## Computed density and lattice parameter a of crystals with the rock-salt structure

We calculated the density and lattice parameter a of 11 crystals with the rock-salt structure with PBE in VASP, and the table collects the results. Only the mean atomic mass is taken from the formula. The other values are calculated.

<table>
<tr><th>crystal</th><th>mean atomic mass (u)</th><th>density (g/cm³)</th><th>a (Å)</th></tr>
<tr><td>ZnS</td><td>48.7</td><td>4.86</td><td>5.11</td></tr>
<tr><td>PtBi</td><td>202.0</td><td>14.18</td><td>5.74</td></tr>
<tr><td>RbPd</td><td>95.9</td><td>4.26</td><td>6.69</td></tr>
<tr><td>SiF</td><td>23.5</td><td>2.47</td><td>5.02</td></tr>
<tr><td>TiSi</td><td>38.0</td><td>3.82</td><td>5.09</td></tr>
<tr><td>BiAs</td><td>142.0</td><td>8.56</td><td>6.04</td></tr>
<tr><td>BeMo</td><td>52.5</td><td>7.10</td><td>4.62</td></tr>
<tr><td>AlPt</td><td>111.0</td><td>10.89</td><td>5.14</td></tr>
<tr><td>MoBi</td><td>152.5</td><td>10.99</td><td>5.69</td></tr>
<tr><td>HgS</td><td>116.3</td><td>8.91</td><td>5.58</td></tr>
<tr><td>AgAu</td><td>152.4</td><td>12.15</td><td>5.50</td></tr>
</table>

- The highest density belongs to PtBi, at 14.18 g/cm³. The lowest belongs to SiF, at 2.47 g/cm³.
- The mean atomic mass and the density tend to rise together: a higher mean atomic mass usually means a higher density.
- BiAs and AlPt go against this tendency: BiAs has the higher mean atomic mass (142.0 u against 111.0 u), yet its density, 8.56 g/cm³, is lower than that of AlPt, 10.89 g/cm³.
- Although the atoms of BiAs are heavier, it is the less dense of the two. Its atoms take up more room: the volume per atom is 27.53 Å³, against 16.93 Å³ for AlPt. Density is mean atomic mass over volume per atom, so the volume difference outweighs the mass difference.